**Crystals that contain zinc: band gaps**

For 13 crystals that contain zinc, band gaps were calculated with LDA using ABINIT 10.8.3. The results are given below. Relaxation of the structures had been done separately with r2SCAN. The mean atomic mass follows directly from the composition and is not a calculation result. Band gaps calculated with LDA are usually smaller than measured ones.

```
crystal           structure  mean atomic mass (u)  band gap (eV)
ZnPbP2                P-4m2                  83.6            0.0
ZnCuO2                 P3m1                  40.2            0.0
ZnCuO2               P4/mmm                  40.2            0.0
ZnSnP2                P-4m2                  61.5            0.4
MgZnCd2O4                Pm                  47.3            0.5
ZnSiP2                P-4m2                  38.9            0.7
LiZnP          half-Heusler                  34.4            1.2
Zn3CdS4               P-43m                  54.6            1.5
Mg3ZnSe4              P-43m                  56.8            1.9
ZnS                wurtzite                  48.7            2.0
MgZn3S4               P-43m                  43.6            2.1
KZnF3      cubic perovskite                  32.3            3.7
ZnTlF3     cubic perovskite                  65.4            3.8
```

Within this set, band gap does not follow mean atomic mass in any clear way. Averaged over the 3 entries that contain oxygen, the band gap is 0.2 eV, compared with 1.7 eV for the rest.